The table lists the band gaps of 11 crystals that contain oxygen, calculated with PBEsol in GPAW with local orbitals. The mean atomic mass is not a result of the calculations but follows from the formula.

```
crystal            band gap (eV)  mean atomic mass (u)
AlCuO2 (P6_3/mmc)          1.940                  30.6
Si3GeO8 (P3)               4.945                  23.7
TaFeTe2O2 (Cmmm)           0.000                  87.3
HfVO4 (Cmmm)               0.000                  48.9
MgZn4CdO6 (P3m1)           0.258                  41.2
MnAlBi2O6 (R3)             0.000                  59.6
Si2SnCO8 (P3m1)            2.494                  26.2
Ta2NbSbO10 (Pm)            1.678                  52.6
ZrRuPb2O6 (I4/m)           0.000                  70.3
In2O3 (R-3c)               1.030                  55.5
TaVO4 (Pmma)               0.000                  49.3
```

A larger band gap mostly goes with a lower mean atomic mass in this table. An exception appears when In2O3 is compared with HfVO4. With a band gap of 1.030 eV against 0.000 eV, In2O3 has the larger band gap, while its mean atomic mass (55.5 u) is higher than that of HfVO4 (48.9 u).